Calculated gap between filled and empty levels and maximum atomic spin moment for point defects in crystals that contain silicon

Each row of the table is one of 8 point defects in crystals that contain silicon. The columns hold gap between filled and empty levels and maximum atomic spin moment, and these were computed in GPAW with PBE+D3(BJ). The atomic positions and cell shapes had already been relaxed with PBE. The present calculations start from those structures.

| crystal | crystal structure | defect | gap between filled and empty levels (eV) | max. spin moment of an atom (μB) |
|---|---|---|---|---|
| Si5GeN8 | I-4 | B-doped, cell of 28 atoms | 0.000 | 0.037 |
| Si2SnO6 | C2 | Ga-doped, cell of 36 atoms | 0.000 | 0.095 |
| SiGeO4 | P2_1 | Ga-doped, cell of 24 atoms | 0.033 | 0.126 |
| MgSiN2 | Pna2_1 | Mg vacancy, cell of 31 atoms | 0.000 | 0.153 |
| Si3Ge3N8 | R-3m | Si vacancy (6-fold site), cell of 27 atoms | 0.000 | 0.196 |
| Si2GeN4 | I-42d | C-doped, cell of 28 atoms | 0.891 | 0.229 |
| Si3N4 | P6_3/m | C-doped, cell of 28 atoms | 0.402 | 0.230 |
| SiCO4 | C222_1 | 6.25% N | 1.068 | 0.294 |

Compare the columns for gap between filled and empty levels and maximum atomic spin moment. Where the gap between filled and empty levels is larger, the maximum atomic spin moment is mostly larger too. The tendency does not hold everywhere. Take Ga-doped SiGeO4 and the Si vacancy in Si3Ge3N8. The gap between filled and empty levels of Ga-doped SiGeO4 is 0.033 eV and that of the Si vacancy in Si3Ge3N8 is 0.000 eV, so Ga-doped SiGeO4 has the larger gap between filled and empty levels. Even so, the maximum atomic spin moment of Ga-doped SiGeO4 is smaller than that of the Si vacancy in Si3Ge3N8, 0.126 μB compared with 0.196 μB.